In the unnamed code, with PBE, the change in volume per atom, substitution energy and distance to the site's neighbours were calculated for 12 bismuth-doped crystals, and the table reports the results.

| crystal | crystal structure | defect | change in volume (%) | substitution energy (eV) | mean distance to neighbours (Å) |
|---|---|---|---|---|---|
| SrTiO3 | cubic perovskite | Bi-doped, cell of 40 atoms | 4.521 | 8.78 | 2.13 |
| Zr2HfTiO8 | Pm | Bi-doped, cell of 48 atoms | 3.818 | 6.33 | 2.33 |
| TiMn2SnO6 | R3 | Bi-doped, cell of 40 atoms | 2.844 | 6.15 | 2.34 |
| ZnS | R3m | Bi-doped, cell of 40 atoms | 2.497 | 3.55 | 2.62 |
| GeSnO4 | Cmmm | Bi-doped, cell of 24 atoms | 6.895 | 2.52 | 2.19 |
| Cd2SeS | Pm | Bi-doped, cell of 32 atoms | 1.764 | 2.51 | 2.85 |
| AlGaCu2Se4 | I-4 | Bi-doped, cell of 32 atoms | 2.155 | 2.18 | 2.66 |
| Cd5Te4Se | R3m | Bi-doped, cell of 40 atoms | 0.369 | 1.78 | 2.89 |
| NaSnP | P6_3mc | Bi-doped, cell of 24 atoms | 1.728 | 0.84 | 2.70 |
| Si5Ge3Sn6 | Cm | Bi-doped, cell of 28 atoms | 1.018 | 0.54 | 2.92 |
| Sb4Te4SeS | P1 | Bi-doped, cell of 30 atoms | −1.587 | 0.49 | 3.06 |
| GaSn | I-4m2 | Bi-doped, cell of 32 atoms | 0.663 | 0.00 | 3.05 |

At 6.895 %, the change in volume per atom of Bi-doped GeSnO4 is the largest in the set. That of Bi-doped Sb4Te4SeS, −1.587 %, is the smallest. Taken over the whole table, a smaller distance to the site's neighbours is mostly found together with a larger change in volume per atom. Compare Bi-doped GeSnO4 and Bi-doped SrTiO3. Although the change in volume per atom of Bi-doped GeSnO4 is larger (6.895 % against 4.521 %), its distance to the site's neighbours (2.19 Å) is larger than the 2.13 Å of Bi-doped SrTiO3. Averaged over the 4 crystals that contain oxygen, the change in volume per atom comes to 4.519 %. For the others the mean is 1.076 %.

For the defects, which are neutral, the energies assume that atoms are exchanged with the pure elements.